**Computed bulk modulus, Poisson's ratio and Debye temperature of crystals that contain germanium**

We report bulk modulus, Poisson's ratio and Debye temperature of 11 crystals that contain germanium, all computed with PBEsol using the unnamed code.

| crystal | structure | bulk modulus (GPa) | Poisson's ratio | elastic Debye temperature (K) |
|---|---|---|---|---|
| RuSiGe | P4/nmm | 165.1 | 0.2833 | 451.0 |
| Be2GeSnAs4 | I-4 | 70.8 | 0.2271 | 365.2 |
| Ge3SnSe2S6 | P1 | 18.3 | 0.2456 | 194.5 |
| Zr6GeBi2 | P-62m | 115.8 | 0.2971 | 296.4 |
| IrGeP | Pmn2_1 | 186.4 | 0.2347 | 447.2 |
| ZrSi3Ge2O12 | P1 | 24.0 | 0.2029 | 313.3 |
| GeC | P6_3mc | 185.7 | 0.1779 | 729.2 |
| TiNiGe | half-Heusler | 161.0 | 0.2618 | 495.9 |
| Zn2Ge2Sb3P | C2 | 58.1 | 0.2642 | 274.5 |
| SiGeSn2O8 | Cmm2 | 217.4 | 0.2725 | 657.5 |
| Si7Ge4Pb | Cm | 75.6 | 0.2459 | 384.2 |

SiGeSn2O8 has the highest bulk modulus (217.4 GPa), Ge3SnSe2S6 the lowest (18.3 GPa). Crystals with a higher Debye temperature mostly have a higher bulk modulus as well. Counter to this, the bulk modulus of Be2GeSnAs4 (70.8 GPa) is lower than that of Zr6GeBi2 (115.8 GPa), although Be2GeSnAs4 has the higher Debye temperature (365.2 K against 296.4 K).